The following table presents calculated values of the volume per atom, band gap and formation energy for 10 crystals of space group Fm-3m that contain oxygen. The calculations were performed in Quantum ESPRESSO with LDA.

<table>
<tr><th>crystal</th><th>volume per atom (Å³)</th><th>band gap (eV)</th><th>formation energy (eV/atom)</th></tr>
<tr><td>Sr2LaHfO6</td><td>15.596</td><td>0.00</td><td>-3.161</td></tr>
<tr><td>Ba2ZrHfO6</td><td>14.197</td><td>3.37</td><td>-3.725</td></tr>
<tr><td>Ba2ZrSnO6</td><td>13.984</td><td>4.34</td><td>-3.156</td></tr>
<tr><td>Ba2ZnMoO6</td><td>12.780</td><td>2.19</td><td>-2.724</td></tr>
<tr><td>K2NbSbO6</td><td>12.290</td><td>2.58</td><td>-2.408</td></tr>
<tr><td>Sr2ZnMoO6</td><td>11.942</td><td>1.96</td><td>-2.718</td></tr>
<tr><td>Na2NbSbO6</td><td>11.898</td><td>2.98</td><td>-2.311</td></tr>
<tr><td>La2MnRuO6</td><td>11.309</td><td>0.00</td><td>-2.651</td></tr>
<tr><td>Sr2FeCoO6</td><td>10.376</td><td>0.00</td><td>-2.272</td></tr>
<tr><td>La2GaBO6</td><td>9.962</td><td>3.28</td><td>-2.879</td></tr>
</table>

In most cases, a larger volume per atom is accompanied by a lower formation energy. The tendency does not hold for K2NbSbO6 and La2GaBO6. The volume per atom is 12.290 Å³ for K2NbSbO6 and 9.962 Å³ for La2GaBO6, but the formation energy of K2NbSbO6, -2.408 eV/atom, is higher than the -2.879 eV/atom of La2GaBO6. The largest volume per atom in the table belongs to Sr2LaHfO6, at 15.596 Å³, while the smallest is that of La2GaBO6, at 9.962 Å³.